Listed below are 20 crystals of space group P6_3/mmc with their mean nearest-neighbour distance and formation energy. The values were calculated in UPET at the PET-OMAD-S level. The mean atomic mass was taken from the formula and was not calculated.

| crystal | mean atomic mass (u) | mean nearest-neighbour distance (Å) | formation energy (eV/atom) |
|---|---|---|---|
| InTlS2 | 95.8 | 2.77 | -0.55 |
| Zr2AlN | 55.9 | 2.43 | -1.22 |
| AgB | 59.3 | 2.01 | 0.41 |
| NbAs | 83.9 | 2.60 | -0.47 |
| LiMgSn | 50.0 | 2.92 | -0.29 |
| TaPbS2 | 113.1 | 2.57 | -0.95 |
| Ti2SnC | 56.6 | 2.32 | -0.83 |
| HfW3C2 | 125.7 | 2.28 | 0.07 |
| Mo2AlN | 58.2 | 2.28 | -0.33 |
| MgTlCl3 | 67.0 | 2.67 | -1.53 |
| Mg2PtPb | 112.7 | 2.70 | -0.36 |
| LuAl3C3 | 41.7 | 2.08 | -0.30 |
| LiBC | 9.9 | 1.84 | -0.39 |
| Cs3AuS | 125.6 | 3.38 | -0.55 |
| Sc3Al | 40.5 | 3.04 | -0.28 |
| Na2S | 26.0 | 2.83 | -0.99 |
| Ti3In | 64.6 | 2.89 | -0.17 |
| BaLiBi | 117.8 | 3.13 | -0.87 |
| Nb2GaC | 66.9 | 2.33 | -0.61 |
| ReP2 | 82.7 | 2.38 | 0.10 |

The calculated mean nearest-neighbour distance was largest for Cs3AuS (3.38 Å) and smallest for LiBC (1.84 Å). The mean atomic masses did not follow the mean nearest-neighbour distances in any clear way. Although Ti2SnC and HfW3C2 were almost equal in mean nearest-neighbour distance (2.32 Å and 2.28 Å), their mean atomic mass was not: 56.6 u for Ti2SnC and 125.7 u for HfW3C2.